For 11 crystals that contain boron, the table gives the volume per atom and density as calculated with BEEF-vdW in VASP. The mean atomic mass follows from the formula and is not a calculated result.

| crystal | structure | volume per atom (Å³) | mean atomic mass (u) | density (g/cm³) |
|---|---|---|---|---|
| Pd2B | Pnnm | 13.124 | 75 | 9.43 |
| NiPd7B4 | Cm | 12.758 | 71 | 9.19 |
| Ni5Pd3B4 | Cm | 10.868 | 55 | 8.35 |
| Ni3PdB2 | Pm | 10.454 | 51 | 8.05 |
| GaBAsP | R3m | 17.506 | 47 | 4.42 |
| Ni2B | antifluorite | 9.687 | 43 | 7.33 |
| ZrB2 | P6/mmm | 10.278 | 38 | 6.08 |
| Zr2AlB6 | R-3m | 9.810 | 30 | 5.16 |
| BS | NiAs type | 10.884 | 21 | 3.27 |
| BS | wurtzite | 11.914 | 21 | 2.99 |
| AlB2 | P6/mmm | 8.527 | 16 | 3.15 |

The density is highest for Pd2B (9.43 g/cm³) and lowest for BS (wurtzite) (2.99 g/cm³). A higher mean atomic mass mostly goes with a higher density.

One exception is GaBAsP, whose mean atomic mass (47 u) is higher than that of ZrB2 (38 u) while its density (4.42 g/cm³) is lower than that of ZrB2 (6.08 g/cm³). GaBAsP has the heavier atoms but also the larger volume per atom, 17.506 Å³ compared with 10.278 Å³ for ZrB2. This is why it is less dense than ZrB2. For the 4 crystals that contain palladium, the mean density is 8.75 g/cm³, compared with 4.63 g/cm³ for the rest.